The data set covers 11 crystals that contain indium. Their band gaps are computed values, from WC calculations run in Quantum ESPRESSO 7.5. Geometry relaxation was done separately with PBEsol, and the resulting structures were used as they stood. The mean atomic mass is not a calculated result. It follows directly from the chemical formula.

| crystal | band gap (eV) | mean atomic mass (u) |
|---|---|---|
| Y2ScInO6 (R3) | 3.80 | 43 |
| MgGaInO4 (R3m) | 2.03 | 39 |
| In2O3 (R-3c) | 1.09 | 56 |
| Y3AlIn2N6 (P31m) | 0.69 | 51 |
| In2HgSe4 (I-4) | 0.46 | 107 |
| AlInAs2 (R3m) | 0.44 | 73 |
| In3Ni2 (P-3m1) | 0.00 | 92 |
| In2AsP (P-4m2) | 0.00 | 84 |
| Ga2In4Sb3As2P (C2) | 0.00 | 95 |
| In2SbAs (P-4m2) | 0.00 | 107 |
| InFe2Co4Si (R-3m) | 0.00 | 61 |

On the whole, band gap and mean atomic mass move in opposite directions: where the band gap is larger, the mean atomic mass tends to be lower. In2HgSe4 and InFe2Co4Si go against this tendency. The band gap of In2HgSe4 is larger (0.46 eV compared with 0.00 eV), but its mean atomic mass, at 107 u, is higher than the 61 u of InFe2Co4Si.